Computed values of density of states near the Fermi level and formation energy for crystals that contain tantalum

This table contains 13 crystals that contain tantalum together with their density of states near the Fermi level and formation energy. None of the values were taken from elsewhere, since I calculated all of them with LDA in SIESTA.

```
crystal            DOS within 0.2 eV of the Fermi level (states/eV per atom)  formation energy (eV/atom)
Ta2Nb2MoC5 (R-3m)                                                      0.381                       -0.56
TaNb3 (Fm-3m)                                                          1.395                        0.00
Hf2Ti2TaN5 (R3m)                                                       0.334                       -2.23
Ta5NbN3 (Cm)                                                           0.352                       -1.35
TaNb2W2 (I4/mmm)                                                       0.738                       -0.08
Ti3TaSi4 (Pmmm)                                                        0.556                       -0.55
TiTaSi2 (P-6m2)                                                        0.409                       -0.46
TaNbSe8 (P422)                                                         0.259                       -0.55
TiTaSiC (R3m)                                                          0.579                       -0.67
TaSnSe2S2 (C2/m)                                                       0.336                       -0.73
TiTa2W (Heusler)                                                       1.371                       -0.04
ZrHfTa2Si4 (Pmm2)                                                      0.424                       -0.39
HfTiTaN3 (P3m1)                                                        0.361                       -2.13
```

The density of states near the Fermi level ranges from 0.259 states/eV per atom for TaNbSe8 to 1.395 states/eV per atom for TaNb3. As far as I can see, the density of states near the Fermi level tends to be higher where the formation energy is higher, with some exceptions. For TaNbSe8 and HfTiTaN3, the relation is reversed. The formation energy of TaNbSe8 is higher (-0.55 eV/atom against -2.13 eV/atom), but its density of states near the Fermi level is lower (0.259 states/eV per atom against 0.361 states/eV per atom).